The table covers 8 point defects in crystals that contain tin. Its columns give the gap between filled and empty levels and defect formation energy, computed with PBEsol in the unnamed code.

| crystal | crystal structure | defect | gap between filled and empty levels (eV) | defect formation energy (eV) |
|---|---|---|---|---|
| SrSnS3 | Pnma | Sn-on-S antisite (next to 1 Sn), cell of 40 atoms | 0.000 | 3.3 |
| SnC | P6_3mc | Sn vacancy (site 1 of 2), +0.8% biaxial strain in the (0001) plane, cell of 31 atoms | 0.000 | 6.2 |
| GeSn3O8 | Cmmm | Sn vacancy (site 1 of 2), cell of 47 atoms | 0.000 | 12.1 |
| Ge5SnSe6 | Pm | Ge vacancy (site 3 of 3), cell of 23 atoms | 0.000 | 0.5 |
| SnO2 | P4_2/mnm | Li interstitial, cell of 25 atoms | 0.000 | -0.9 |
| Si6Ge3Sn2C | P1 | C-on-Si antisite (site 5 of 6), cell of 36 atoms | 0.000 | 3.0 |
| MgSn2Pb2Se5 | Imm2 | Se vacancy (next to 4 Pb and 2 Sn), cell of 29 atoms | 0.377 | 2.0 |
| Ba2TiSnO6 | Amm2 | O vacancy (next to 1 Sn and 1 Ti), cell of 39 atoms | 1.493 | 4.3 |

The defect formation energy ranges from -0.9 eV for the Li interstitial in SnO2 to 12.1 eV for the Sn vacancy in GeSn3O8. There is no clear link between gap between filled and empty levels and defect formation energy in this table. The defect energies are for neutral defects. Atoms added or removed come from, or go to, the pure elements.